## Crystals that contain boron: Young's modulus, elastic constant C11 and volume per atom

Set out below are the Young's modulus, elastic constant C11 and volume per atom of 9 crystals that contain boron. Every value was calculated with CP2K 2026.2, using rev-vdW-DF2.

```
crystal	Young's modulus (GPa)	C11 (GPa)	volume per atom (Å³)
TiB2 (P6/mmm)	581	652.89	8.5
BAs (zinc blende)	283	263.21	13.9
YB2 (P6/mmm)	350	359.88	12.1
BSb (zinc blende)	196	181.02	18.5
ScB2 (P6/mmm)	440	495.48	9.9
InBSbN (P3m1)	108	155.29	17.9
BP (wurtzite)	366	403.29	11.8
MoB2 (P6/mmm)	425	595.02	8.8
BN (zinc blende)	849	774.92	6.0
```

At 849 GPa, the Young's modulus of BN is the highest in the table, whereas that of InBSbN, at 108 GPa, is the lowest. A higher elastic constant C11 tends to accompany a higher Young's modulus in this table. Compare MoB2 with ScB2. With 595.02 GPa against 495.48 GPa, MoB2 has a higher elastic constant C11, yet its Young's modulus of 425 GPa is lower than the 440 GPa of ScB2.